## Zirconium-doped crystals: calculated gap between filled and empty levels, change in volume per atom and substitution energy

Below, 10 zirconium-doped crystals are listed together with their gap between filled and empty levels, change in volume per atom and substitution energy, which were obtained from r2SCAN calculations in VASP.

```
crystal	crystal structure	defect	gap between filled and empty levels (eV)	change in volume (%)	substitution energy (eV)
YClO	P4/nmm	Zr-doped, cell of 24 atoms	1.1	0.62	2.634
YSb	zinc blende	Zr-doped, cell of 32 atoms	0.0	-1.31	1.866
ScPtSb	half-Heusler	Zr-doped, cell of 48 atoms	0.0	0.18	1.294
Ta2O5	Cmmm	Zr-doped, cell of 28 atoms	0.0	1.60	0.927
KLiNb2O6	C2	Zr-doped, cell of 30 atoms	1.4	3.28	0.750
YScAlN3	Cm	Zr-doped, cell of 24 atoms	0.0	0.30	0.432
Y3InN4	R-3m	Zr-doped, cell of 32 atoms	0.0	-1.34	0.215
HfTiS4	Cmmm	Zr-doped, cell of 24 atoms	0.2	0.46	0.080
Hf2Sn2TeS7	Cm	Zr-doped, cell of 24 atoms	0.3	0.34	0.040
BaSr2Ti3O9	P-3m1	Zr-doped, cell of 30 atoms	2.4	2.90	-0.561
```

Averaged over the 4 crystals that contain oxygen, the gap between filled and empty levels is 1.2 eV, while the remaining crystals average 0.1 eV. A tendency is seen for the change in volume per atom to rise with the gap between filled and empty levels: a larger gap between filled and empty levels mostly goes with a larger change in volume per atom. This tendency is not followed by Zr-doped Hf2Sn2TeS7 and Zr-doped Ta2O5. Although Zr-doped Hf2Sn2TeS7 has the larger gap between filled and empty levels (0.3 eV, compared with 0.0 eV for Zr-doped Ta2O5), its change in volume per atom of 0.34 % is smaller than the 1.60 % of Zr-doped Ta2O5.